This table records the mean nearest-neighbour distance and surface energy obtained for 10 films with (110) faces. All values were calculated with PET-MAD-S 1.6 in UPET.

| crystal | crystal structure | film | mean nearest-neighbour distance (Å) | surface energy (J/m²) |
|---|---|---|---|---|
| CsF(110) | rock salt | 17.1 Å | 2.909 | 0.31 |
| ZnBeSe2(110) | I-42d | 3.9 Å | 2.205 | 0.40 |
| LiCdAs(110) | half-Heusler | 6.7 Å | 2.661 | 0.62 |
| SrF2(110) | fluorite | 14.3 Å | 2.462 | 0.67 |
| BaS(110) | rock salt | 9.1 Å | 3.042 | 0.72 |
| WAs2(110) | C2/m | 12.4 Å | 2.546 | 1.19 |
| CaO(110) | rock salt | 3.4 Å | 2.158 | 1.41 |
| Pd(110) | fcc | 13.9 Å | 2.718 | 1.84 |
| Ir(110) | fcc | 6.8 Å | 2.593 | 2.88 |
| W(110) | bcc | 11.3 Å | 2.687 | 3.52 |

Comparing surface energy with mean nearest-neighbour distance for these crystals gave no clear tendency in either direction.